Below are calculated values of the Fermi velocity and net spin moment per atom for 16 crystals of three elements, obtained with PBEsol in FLEUR MaX-R8.1. Each structure was first relaxed with r2SCAN, and these calculations started from the result.

| crystal | structure | mean Fermi velocity (×10⁵ m/s) | net moment per atom (μB) |
|---|---|---|---|
| Fe2PtSn | F-43m | 4.4 | 1.4 |
| Fe2IrSn | F-43m | 3.7 | 1.3 |
| GaFeCo2 | Heusler | 5.9 | 1.3 |
| AlFeCo2 | Heusler | 6.1 | 1.2 |
| MnAg2Sn | Heusler | 7.1 | 1.0 |
| MnPt2Sn | Heusler | 6.6 | 1.0 |
| MnAlNi2 | Heusler | 4.2 | 1.0 |
| MnGaNi2 | Heusler | 4.1 | 1.0 |
| TiCuMo | half-Heusler | 1.8 | 0.8 |
| Co2ReGe | Heusler | 1.4 | 0.7 |
| FePdTe2 | P-3m1 | 2.9 | 0.7 |
| MnAlRu2 | Heusler | 3.1 | 0.5 |
| AlCoAg | half-Heusler | 1.8 | 0.5 |
| MgVN2 | P3m1 | 1.2 | 0.2 |
| Ni2CuAg | F-43m | 1.7 | 0.1 |
| Al2CoRh | P4/mmm | 3.5 | 0.0 |

Across the table, the net spin moment per atom ranges from 0.0 μB for Al2CoRh to 1.4 μB for Fe2PtSn. The net spin moment per atom tends to follow the Fermi velocity, being larger for most crystals whose Fermi velocity is higher. Al2CoRh and Co2ReGe run against this tendency. Although the Fermi velocity of Al2CoRh is higher, 3.5 ×10⁵ m/s as against 1.4 ×10⁵ m/s, its net spin moment per atom (0.0 μB) is smaller than that of Co2ReGe (0.7 μB).